# Maximum instantaneous d-shell moment and Sommerfeld coefficient of crystals of space group P-3m1 that contain oxygen

The table lists the maximum instantaneous d-shell moment and Sommerfeld coefficient of 8 crystals of space group P-3m1 that contain oxygen, as calculated with PBEsol+DMFT in w2dynamics. All structures had been relaxed with r2SCAN before the values were calculated. DMFT describes the paramagnet at 600 K. The mean atomic mass column follows directly from the formula, not from the calculations.

```
crystal     max. instantaneous moment of a d shell (μB)  mean atomic mass (u)  Sommerfeld coefficient γ (mJ/(K²·mol of atoms))
BaSr2V3O9                                          1.59                 40.63                                             1.37
Ti3AsO2                                            1.59                 41.75                                             3.19
Ba3Ti2TaO9                                         1.25                 55.51                                             0.94
Ti3NO2                                             1.61                 31.60                                             1.77
Ba3TiTa2O9                                         1.37                 64.38                                             1.00
Ti3PO2                                             1.60                 34.43                                             2.60
Ba3Nb2SnO9                                         1.50                 57.37                                             1.57
Ti3SbO2                                            1.62                 49.56                                             3.09
```

The maximum instantaneous d-shell moment ranges from 1.25 μB for Ba3Ti2TaO9 to 1.62 μB for Ti3SbO2. Where the Sommerfeld coefficient is larger, the maximum instantaneous d-shell moment is usually larger too. Ti3AsO2 does not follow this tendency. Compared with Ti3NO2, it has the larger Sommerfeld coefficient (3.19 mJ/(K²·mol of atoms) against 1.77 mJ/(K²·mol of atoms)), but the smaller maximum instantaneous d-shell moment (1.59 μB against 1.61 μB). Along Ti3NO2 1.61 μB, Ti3PO2 1.60 μB, Ti3AsO2 1.59 μB, Ti3SbO2 1.62 μB, where only one element changes down a group, the maximum instantaneous d-shell moment shows no steady trend. Averaged over the 4 crystals that contain barium, the maximum instantaneous d-shell moment is 1.43 μB. Over the other crystals it is 1.60 μB.